Table of volume per atom, longitudinal speed of sound and Young's modulus for crystals that contain mercury

14 crystals that contain mercury with their volume per atom, longitudinal speed of sound and Young's modulus, calculated with PET-OMat-S in UPET.

```
crystal              volume per atom (Å³)  longitudinal speed of sound (km/s)  Young's modulus (GPa)
BeHg2S3 (Imm2)                       21.9                               3.784                   63.5
Zn3CdHgS5 (R3m)                      22.6                               4.339                   65.0
Hg2PdPt3Te6 (P-3m1)                  25.5                               2.781                   51.9
Y4InAgHg2 (R-3m)                     25.7                               3.313                   56.3
CdHg5S6 (C2)                         26.2                               1.946                   22.6
NaGdInHg (P4/nmm)                    26.3                               2.829                   47.9
CdHg5S6 (P31m)                       26.9                               3.271                   43.8
HgS (zinc blende)                    27.0                               3.127                   46.2
ZnHgSe2 (P6_3mc)                     27.1                               3.338                   50.2
Hg6Se5S (P3m1)                       30.2                               2.864                   39.8
Cd2HgTeSeS (C2)                      30.9                               3.202                   39.1
Ag2HgGeTe3Se (Aem2)                  31.8                               3.001                   34.9
Mg2Hg2Te3S (Pmm2)                    32.7                               3.156                   36.7
Zn2CdHgTe4 (I-4)                     32.9                               3.179                   45.0
```

Young's modulus tends to fall as volume per atom rises in this table. Zn2CdHgTe4 and CdHg5S6 (C2) go against this. Zn2CdHgTe4 has the larger volume per atom (32.9 Å³ against 26.2 Å³) but a higher Young's modulus (45.0 GPa against 22.6 GPa).